**Results for crystals that contain sulfur, density, band gap and mean nearest-neighbour distance**

Below are the density, band gap and mean nearest-neighbour distance for 15 crystals that contain sulfur, calculated with PBE+D4 as implemented in CP2K 2026.2. Unlike the other columns, the mean atomic mass is simply worked out from the formula. As is usual for PBE+D4, the calculated band gaps are likely smaller than the measured ones. Keep in mind that this kind of calculation says nothing about whether every one of these crystals can be made. Some are known only on paper.

\begin{tabular}{lrrrrr}
\hline
crystal & structure & density (g/cm³) & mean atomic mass (u) & band gap (eV) & mean nearest-neighbour distance (Å) \\
\hline
CsGaS2 & C2/c & 3.53 & 67 & 3.11 & 2.6375 \\
Cd6Se5S & P3m1 & 5.36 & 92 & 0.61 & 2.6323 \\
ZnCd2Te2S & Imm2 & 5.46 & 96 & 0.55 & 2.6163 \\
Cd4Se3S & P-43m & 5.30 & 90 & 0.64 & 2.6019 \\
KAlTeS & Pmm2 & 2.96 & 56 & 0.00 & 2.5774 \\
Cd5Se2S3 & R3m & 5.07 & 82 & 0.64 & 2.5742 \\
Cd3HgS4 & Pm & 5.37 & 83 & 0.65 & 2.5535 \\
CdS & wurtzite & 4.75 & 72 & 1.17 & 2.5390 \\
Zn8Te4Se3S & I-4m2 & 5.36 & 81 & 0.90 & 2.4854 \\
Zn4Te2SeS & P-42m & 5.26 & 78 & 0.95 & 2.4613 \\
Mg3ZnS4 & P-6m2 & 2.71 & 33 & 1.63 & 2.4284 \\
Cu2AuAsSe2S2 & Cmm2 & 6.11 & 78 & 0.00 & 2.3332 \\
NaAg2PS4 & P-42c & 3.72 & 50 & 1.32 & 2.2593 \\
Li3PSe2S2 & Fmm2 & 2.76 & 34 & 2.19 & 2.2501 \\
Zn4S3O & P-43m & 4.43 & 47 & 1.08 & 2.1567 \\
\hline
\end{tabular}

As a rough rule in this table, the mean atomic mass is higher for crystals whose mean nearest-neighbour distance is larger, although not every pair follows it. The trend breaks for CsGaS2 relative to Cd3HgS4, where a larger mean nearest-neighbour distance (2.6375 Å rather than 2.5535 Å) comes with a mean atomic mass that is lower, namely 67 u rather than 83 u. A further case that does not fit is KAlTeS compared with Zn8Te4Se3S: even with the larger mean nearest-neighbour distance of the two, 2.5774 Å against 2.4854 Å, KAlTeS shows a lower mean atomic mass of 56 u, while Zn8Te4Se3S sits at 81 u. For KAlTeS and Cd5Se2S3 the mean nearest-neighbour distance is practically the same (2.5774 Å and 2.5742 Å), whereas the mean atomic mass comes out at 56 u and 82 u respectively. The mean nearest-neighbour distance is largest for CsGaS2, at 2.6375 Å, and smallest for Zn4S3O, at 2.1567 Å.